Lattice parameter c, mean nearest-neighbour distance and density across crystals of space group I-4 that contain oxygen

The table lists lattice parameter c, mean nearest-neighbour distance and density for 7 crystals of space group I-4 that contain oxygen, calculated with HSE06 in VASP.

| crystal | c (Å) | mean nearest-neighbour distance (Å) | density (g/cm³) |
|---|---|---|---|
| GeCO4 | 6.660 | 1.44 | 3.7 |
| TiSiO4 | 7.870 | 1.65 | 1.9 |
| SnSiO4 | 7.834 | 1.67 | 3.2 |
| SiPbO4 | 7.775 | 1.70 | 4.5 |
| TiGeO4 | 8.095 | 1.74 | 2.4 |
| GeSnO4 | 7.914 | 1.77 | 3.6 |
| Zn4SiGeO8 | 6.588 | 1.77 | 4.9 |

The table shows lattice parameter c falling as density rises. Crystals with a higher density mostly have a smaller lattice parameter c. Compare SiPbO4 and GeCO4: density is 4.5 g/cm³ and 3.7 g/cm³, lattice parameter c is 7.775 Å and 6.660 Å. So SiPbO4 has the higher density but the larger lattice parameter c. The largest lattice parameter c in the table belongs to TiGeO4 (8.095 Å), the smallest to Zn4SiGeO8 (6.588 Å).